We look at 15 crystals that contain oxygen. The table gives their band gaps. The values were calculated in GPAW 26.7.0 with PBE. The mean atomic mass needs no calculation of the crystal. The formula is enough.

```
crystal     structure  band gap (eV)  mean atomic mass (u)
AlBBi2O6       P4/mmm           0.74                  55.2
La2ScTaO7        Cmmm           2.70                  56.0
Sr2IrO4        I4/mmm           0.00                  61.6
Ba2NbFeO6        Amm2           0.00                  51.9
BaSrZrTiO6       Pmmm           2.28                  46.0
La2ScTiO6      P4/mmm           0.00                  46.7
VAlO4           I-4m2           0.55                  23.7
Ba3CdFe2O6       C2/m           0.00                  61.0
Zr3TiO8          Amm2           2.75                  37.5
Mg3N2O8        P2_1/c           5.17                  17.6
Zr3O             R-3c           0.00                  72.4
KScHf2O6       P4/mmm           1.75                  53.7
In3Ag5O4         C2/m           0.00                  79.0
KSrVO4           Pnma           3.74                  34.5
FePbO2         P4/mmm           0.00                  73.8
```

- As a rule, the band gap is smaller in the crystals whose mean atomic mass is higher. The rule is not strict.
- The trend has exceptions. One is La2ScTaO7. Its mean atomic mass is 56.0 u, above the 46.7 u of La2ScTiO6. But its band gap, 2.70 eV, is larger than the 0.00 eV of La2ScTiO6.
- Compare BaSrZrTiO6 and VAlO4 as well. The mean atomic mass is 46.0 u for BaSrZrTiO6 and 23.7 u for VAlO4. The higher mean atomic mass thus belongs to BaSrZrTiO6. Even so, the band gap of BaSrZrTiO6 (2.28 eV) is larger than that of VAlO4 (0.55 eV).